Crystals of space group I-4: formation energy, minimum direct gap and volume per atom

This brief covers 15 crystals of space group I-4. Their formation energy, minimum direct gap and volume per atom, as listed in the table, were calculated with PBEsol in VASP. The values of mean atomic mass derive from the composition, not from the calculations.

```
crystal,formation energy (eV/atom),mean atomic mass (u),minimum direct gap (eV),volume per atom (Å³)
Hg2GeSe4,-0.234,112.81,0.32,26.1
BeAg2SnSe4,-0.344,82.42,0.36,23.8
CaGaInTe4,-0.592,105.00,0.76,32.0
MgAg2SiSe4,-0.485,73.00,1.07,24.5
AlGaHgTe4,-0.297,115.38,1.10,31.6
ScGaCu2Se4,-0.688,69.71,1.10,22.6
YGaCu2S4,-0.901,51.75,1.41,20.3
KLaAu4O8,-1.100,78.13,1.65,14.0
AlAsS4,-0.409,38.36,1.75,23.3
VBi2PO8,-2.023,52.32,2.23,12.1
LiAgB2S4,-0.573,33.08,2.36,15.1
InPS4,-0.393,45.67,2.41,23.8
YV2BiO8,-2.573,43.98,2.45,12.1
NaLi3H8N4,-0.538,6.74,2.77,8.8
BaSrWMoO8,-2.665,52.73,3.96,15.4
```

In terms of minimum direct gap, BaSrWMoO8 (3.96 eV) and Hg2GeSe4 (0.32 eV) mark the two ends of the range. Mean atomic mass and minimum direct gap broadly run against each other in this set, with a higher mean atomic mass usually matched by a smaller minimum direct gap. The tendency does not hold for BaSrWMoO8 and AlAsS4. Although BaSrWMoO8 has a higher mean atomic mass (52.73 u, against 38.36 u for AlAsS4), its minimum direct gap of 3.96 eV is larger than the 1.75 eV of AlAsS4. VBi2PO8 and BaSrWMoO8 have nearly the same mean atomic mass (52.32 u and 52.73 u) but clearly different values of minimum direct gap (2.23 eV and 3.96 eV). Averaged over the 4 crystals that contain selenium, the minimum direct gap is 0.71 eV. For the remaining crystals the mean is 2.08 eV.